We compute the formation energy and band gap of 8 crystals that contain sulfur with PBE+D3(BJ), using Quantum ESPRESSO 7.5, and collect the results in the table.

| crystal | structure | formation energy (eV/atom) | band gap (eV) |
|---|---|---|---|
| MgCuS2 | P-6m2 | -0.6259 | 0.00 |
| SiS2 | Pa-3 | -0.3644 | 0.00 |
| GeS2 | Pa-3 | -0.1130 | 0.00 |
| Sb4Se3S3 | P2/m | -0.2997 | 0.00 |
| SiS2 | P6_3/mmc | -0.2685 | 0.00 |
| AlGa3In4Se6S2 | P3m1 | -0.5384 | 0.54 |
| Bi2SI2O | P-4m2 | -0.7391 | 1.22 |
| NaHS | R3m | -0.7855 | 3.34 |

Crystals with a larger band gap mostly have a lower formation energy. An exception is AlGa3In4Se6S2, whose band gap of 0.54 eV is larger than that of MgCuS2 (0.00 eV), while its formation energy, -0.5384 eV/atom, is higher than that of MgCuS2, -0.6259 eV/atom. The formation energy reaches its maximum for GeS2 (-0.1130 eV/atom) and its minimum for NaHS (-0.7855 eV/atom).